## Crystals of four elements: shear modulus, isotopically pure lattice thermal conductivity at 300 K and band gap

I computed shear modulus, isotopically pure lattice thermal conductivity at 300 K and band gap for 8 crystals of four elements with PBEsol, using the unnamed plane-wave code. The results are in the table.

```
crystal      structure  shear modulus (GPa)  lattice thermal conductivity at 300 K, single isotopes (W/(m K))  band gap (eV)
Mg3ZnGe2O8        R-3m                   91                                                                17            2.3
AlGa4As2P3         R3m                   48                                                                28            1.1
Al2GaInSb4       P-4m2                   27                                                                15            0.5
Ga2In2Sb3As       Pmm2                   26                                                                 9            0.0
GaCuHg2S4          I-4                   24                                                                 2            0.0
In2CuAsTe2       I-4m2                   22                                                                 9            0.0
CdHgSeS           Pmm2                   15                                                                 2            0.0
Cd5HgTe4Se2       P3m1                   14                                                                 2            0.0
```

The shear modulus is highest for Mg3ZnGe2O8, with 91 GPa, and lowest for Cd5HgTe4Se2, with 14 GPa. A higher shear modulus tends to go with a higher isotopically pure lattice thermal conductivity at 300 K, though not in every case. Mg3ZnGe2O8 and AlGa4As2P3 go against this. Mg3ZnGe2O8 has the higher shear modulus (91 GPa against 48 GPa), yet its isotopically pure lattice thermal conductivity at 300 K is lower: 17 W/(m K) against 28 W/(m K). The 3 crystals that contain mercury have a mean shear modulus of 18 GPa. The others average 43 GPa. Calculations of this kind do not show whether all of these crystals can be made. Some exist only on paper.